### Calculated values of maximum atomic spin moment and gap between filled and empty levels for point defects in crystals that contain oxygen

The table below lists the maximum atomic spin moment and gap between filled and empty levels of 6 point defects in crystals that contain oxygen. All values were calculated with HSE06@PBE in GPAW. Before these calculations, the structures were relaxed with PBE.

```
crystal,crystal structure,defect,max. spin moment of an atom (μB),gap between filled and empty levels (eV)
SiO2,P1,"Al-doped, cell of 48 atoms",0.2,1.10
HfSiO4,I4_1/amd,"As-doped, cell of 36 atoms",0.3,1.55
ZrO2,P4_2/mnm,"N interstitial, cell of 25 atoms",0.2,3.03
AlGaO3,R32,4.17% N,0.3,2.55
LaTaO4,P2_1/c,"Ta vacancy, cell of 23 atoms",0.3,2.44
TaNbO5,Pmc2_1,10% N,0.3,1.46
```

Among these crystals, the N interstitial in ZrO2 reaches the largest gap between filled and empty levels. The crystal with the smallest gap between filled and empty levels is Al-doped SiO2. Sorting the crystals by maximum atomic spin moment leaves their gaps between filled and empty levels without a recognizable pattern.